## Calculated values of minimum direct gap, energy above the bulk and mean nearest-neighbour distance for single layers

Using optB88-vdW in SIESTA, we calculate the minimum direct gap, energy above the bulk and mean nearest-neighbour distance for each of 10 single layers. The table shows the values.

```
crystal	minimum direct gap (eV)	energy above the bulk (J/m²)	mean nearest-neighbour distance (Å)
ZrHfS4	1.1	0.418	2.56
ZrSnN2Cl2	1.4	0.306	2.35
NbS2Cl2	1.5	0.384	2.36
WS2	1.8	0.434	2.44
Pt2SnS6	1.9	0.354	2.45
MoO3	2.4	0.471	1.79
SnO	2.6	0.398	2.19
SbBr3	2.7	0.295	2.87
SnO2	2.9	0.495	2.14
BN	4.6	0.528	1.46
```

The mean nearest-neighbour distance ranges from 1.46 Å for BN to 2.87 Å for SbBr3. We see mean nearest-neighbour distance and energy above the bulk move in opposite directions in most rows: a crystal with a larger mean nearest-neighbour distance usually has a lower energy above the bulk. The tendency does not hold for ZrHfS4 and ZrSnN2Cl2. Although ZrHfS4 has the larger mean nearest-neighbour distance of the two, 2.56 Å against 2.35 Å, its energy above the bulk of 0.418 J/m² is higher than the 0.306 J/m² of ZrSnN2Cl2.